This table gives calculated band gap, mean nearest-neighbour distance and density for 18 crystals of space group Cm. All values come from revTPSS calculations that we run in VASP.

```json
[
  {"crystal": "Pb6Te2Se3S", "band gap (eV)": 0.23, "mean nearest-neighbour distance (Å)": 3.0032, "density (g/cm³)": 7.97},
  {"crystal": "Ge4SnTe4Se", "band gap (eV)": 0.38, "mean nearest-neighbour distance (Å)": 2.8021, "density (g/cm³)": 6.17},
  {"crystal": "Ge3Sn5Pb2", "band gap (eV)": 0.00, "mean nearest-neighbour distance (Å)": 2.6468, "density (g/cm³)": 6.37},
  {"crystal": "TaAl6Cu2Mo2", "band gap (eV)": 0.00, "mean nearest-neighbour distance (Å)": 2.6040, "density (g/cm³)": 6.83},
  {"crystal": "AlIn4SbAs5P", "band gap (eV)": 0.20, "mean nearest-neighbour distance (Å)": 2.5602, "density (g/cm³)": 5.06},
  {"crystal": "Mg2TeS", "band gap (eV)": 2.20, "mean nearest-neighbour distance (Å)": 2.5546, "density (g/cm³)": 3.10},
  {"crystal": "SiGe4Sn5", "band gap (eV)": 0.00, "mean nearest-neighbour distance (Å)": 2.5524, "density (g/cm³)": 5.34},
  {"crystal": "AlGaIn4As5P", "band gap (eV)": 0.28, "mean nearest-neighbour distance (Å)": 2.5340, "density (g/cm³)": 5.09},
  {"crystal": "Ti8Si5Ge3", "band gap (eV)": 0.00, "mean nearest-neighbour distance (Å)": 2.5120, "density (g/cm³)": 5.13},
  {"crystal": "CoNiRu", "band gap (eV)": 0.00, "mean nearest-neighbour distance (Å)": 2.4980, "density (g/cm³)": 10.46},
  {"crystal": "SiGe", "band gap (eV)": 0.45, "mean nearest-neighbour distance (Å)": 2.3895, "density (g/cm³)": 3.88},
  {"crystal": "Ta2NbN3", "band gap (eV)": 0.00, "mean nearest-neighbour distance (Å)": 2.2185, "density (g/cm³)": 12.65},
  {"crystal": "ScGaIn2N4", "band gap (eV)": 0.79, "mean nearest-neighbour distance (Å)": 2.0504, "density (g/cm³)": 5.76},
  {"crystal": "Y2AlGa3N6", "band gap (eV)": 1.62, "mean nearest-neighbour distance (Å)": 1.9781, "density (g/cm³)": 5.31},
  {"crystal": "Al5InN6", "band gap (eV)": 2.47, "mean nearest-neighbour distance (Å)": 1.9113, "density (g/cm³)": 4.09},
  {"crystal": "Sc2HfGeO7", "band gap (eV)": 4.52, "mean nearest-neighbour distance (Å)": 1.8991, "density (g/cm³)": 4.97},
  {"crystal": "Al2In3BN6", "band gap (eV)": 0.75, "mean nearest-neighbour distance (Å)": 1.8539, "density (g/cm³)": 5.59},
  {"crystal": "Al2Ga3BN6", "band gap (eV)": 2.80, "mean nearest-neighbour distance (Å)": 1.8004, "density (g/cm³)": 4.85}
]
```

As a rule, the table shows a smaller band gap for crystals whose density is higher. Compared with AlIn4SbAs5P, ScGaIn2N4 goes against the trend. It has a higher density, 5.76 g/cm³ instead of 5.06 g/cm³, and still its band gap of 0.79 eV is larger than the 0.20 eV of AlIn4SbAs5P. AlIn4SbAs5P and Sc2HfGeO7 have nearly the same density (5.06 g/cm³ and 4.97 g/cm³), but their band gaps differ clearly (0.20 eV and 4.52 eV).